Calculated band gap, electron affinity and ionisation energy for sheets that contain selenium

I ran 14 sheets that contain selenium through VASP at the r2SCAN+rVV10 level. The table gives their band gap, electron affinity and ionisation energy. I didn't relax the structures with the method used here. They had been relaxed with PBE+D3(BJ) beforehand.

| crystal | form | band gap (eV) | electron affinity (eV) | ionisation energy (eV) |
|---|---|---|---|---|
| WSe2 | turned 180°, Se over Se | 1.6 | 3.7 | 5.318 |
| GeAsSe | single layer | 2.2 | 3.7 | 5.941 |
| GaSe | 3 layers | 1.7 | 3.9 | 5.571 |
| MoSe2 | 2 layers | 1.2 | 4.1 | 5.282 |
| Sb2TeSe2 | single layer | 1.1 | 4.5 | 5.603 |
| PtSe2 | parallel, Se over Pt | 0.8 | 4.7 | 5.442 |
| As2Se3 | 3 layers | 0.5 | 4.7 | 5.192 |
| Bi2Se2S | parallel, Se over Se | 1.0 | 5.0 | 5.977 |
| HfSe2 | 5 layers | 0.7 | 5.1 | 5.800 |
| Zr2HfSe6 | 2 layers | 0.6 | 5.2 | 5.825 |
| Zr3Se2S4 | 2 layers | 0.9 | 5.3 | 6.259 |
| HfSn2Se6 | 2 layers | 0.5 | 5.6 | 6.159 |
| GeSn3Se8 | 2 layers | 0.5 | 5.7 | 6.165 |
| HfSn3Se8 | 3 layers | 0.5 | 5.8 | 6.303 |

Of these crystals, 3 contain tin. Their mean electron affinity is 5.7 eV, against 4.5 eV for the rest. There is a rough inverse trend. A larger band gap mostly comes with a smaller electron affinity. Compare Zr3Se2S4 with As2Se3. Zr3Se2S4 has a larger band gap (0.9 eV against 0.5 eV). Its electron affinity, though, is larger: 5.3 eV against 4.7 eV.